Calculated values: band gaps of crystals that contain oxygen

We calculated the band gaps of 20 crystals that contain oxygen with SCAN in VASP. The table collects the results. Before the calculations, each structure was relaxed with PBE. Mean atomic masses are taken from the formulas, not from the calculations.

```
crystal    structure  band gap (eV)  mean atomic mass (u)
Hf2AlAgO6     P4/mmm            0.0                 58.78
Mn2BiSbO6         Cm            0.0                 53.66
ZrNbPb2O6       I4mm            0.0                 69.45
NbSn2BiO6     P4/mmm            0.0                 63.53
MgCdSn2O4       P3m1            0.0                 54.77
HfNbO4          R-3m            0.0                 55.90
BaHfFe2O6     P4/mmm            0.0                 52.35
BiFeO3           R3c            0.2                 62.56
BaCu2O2     I4_1/amd            1.7                 59.28
ScFeBi2O6         R3            1.8                 61.48
LaCuSeO       P4/nmm            1.9                 74.36
HfSiGe2O8       Pmmm            2.0                 39.99
YNbO4          P-4m2            2.1                 40.97
Zr2Pb3O7      I4/mmm            2.4                 76.34
La2YScO6      P4/mmm            2.4                 50.77
Y2TaNbO8         P-1            2.8                 48.30
TiSnPb2O6        R3m            2.8                 67.70
ScInBi2O6         R3            3.2                 67.37
SrCaHf2O6     P4/mmm            4.2                 58.07
LaLuO3          C2/m            4.3                 72.38
```

In this set, the mean atomic mass does not follow the band gap in any clear way. For the 3 crystals that contain lanthanum, the mean band gap is 2.9 eV, compared with 1.4 eV for the rest.